## Films that contain gallium, with calculated mean nearest-neighbour distance and surface energy

The table below gives mean nearest-neighbour distance and surface energy for 7 films that contain gallium, calculated with PET-OMat-S using UPET.

```
crystal            crystal structure    film  mean nearest-neighbour distance (Å)  surface energy (J/m²)
Al2GaSbAs2(100)                I-4m2   6.3 Å                               2.5194                    0.6
AlGaIrRu(110)                   P4mm   6.3 Å                               2.5744                    1.8
ScGaN2(11-20)                   P3m1   8.4 Å                               1.9604                    1.3
GaInSb2(100)                  Pmn2_1   4.4 Å                               2.6976                    0.3
MnGa(110)                     P4/mmm  15.1 Å                               2.6275                    1.3
AlGa2As3(11-20)                 P3m1   4.1 Å                               2.4245                    0.5
AlGa2SbAs2(11-20)               P3m1   6.3 Å                               2.5101                    0.5
```

The largest mean nearest-neighbour distance here is that of GaInSb2(100), 2.6976 Å, and the smallest is that of ScGaN2(11-20), 1.9604 Å. We see no clear connection between the surface energy and the mean nearest-neighbour distance of these crystals.